Below you find the density and volume per atom of 11 crystals that contain oxygen. None of these values were measured. They were calculated with PET-MAD-S 1.6+D3(BJ) in UPET. The mean atomic mass is not a calculated result. It follows directly from the chemical formula.

```
crystal      structure  density (g/cm³)  volume per atom (Å³)  mean atomic mass (u)
Ba2LaNbO6         C2/m            6.250                  16.0                  60.2
YTaO4             P2_1            7.844                  11.8                  55.6
SiSn2PbO8         Cmmm            7.376                  11.3                  50.1
BaTiO3             R3m            6.027                  12.9                  46.6
BaSrTi2O6       P4/mmm            5.665                  12.2                  41.7
GeO2            C222_1            3.680                  15.7                  34.9
ZrTiO4          I4_1/a            5.284                  10.6                  33.8
ZrTiO4            Cmmm            4.873                  11.5                  33.8
ZrSiO4           I-4m2            4.480                  11.3                  30.6
Na8Ti3SnO12         C2            4.035                  10.9                  26.6
Mg2GeO4         spinel            4.434                   9.9                  26.5
```

- The volume per atom is largest for Ba2LaNbO6. Its value is 16.0 Å³. The volume per atom is smallest for Mg2GeO4. Its value is 9.9 Å³.
- There is a tendency in the table. Crystals with a higher mean atomic mass generally show a larger volume per atom. It holds for most crystals, but not necessarily for all.
- The trend has exceptions, and YTaO4 and GeO2 are one example. YTaO4 has a higher mean atomic mass than GeO2 (55.6 u versus 34.9 u). Still, the volume per atom of YTaO4 is smaller (11.8 Å³ versus 15.7 Å³).
- The same kind of exception appears with SiSn2PbO8 and BaSrTi2O6. With 50.1 u, SiSn2PbO8 has the higher mean atomic mass of the two, since BaSrTi2O6 has 41.7 u. Its volume per atom, however, is smaller. It is 11.3 Å³ for SiSn2PbO8 and 12.2 Å³ for BaSrTi2O6.

A calculation does not prove that a crystal can be made. Some of these crystals exist only on paper.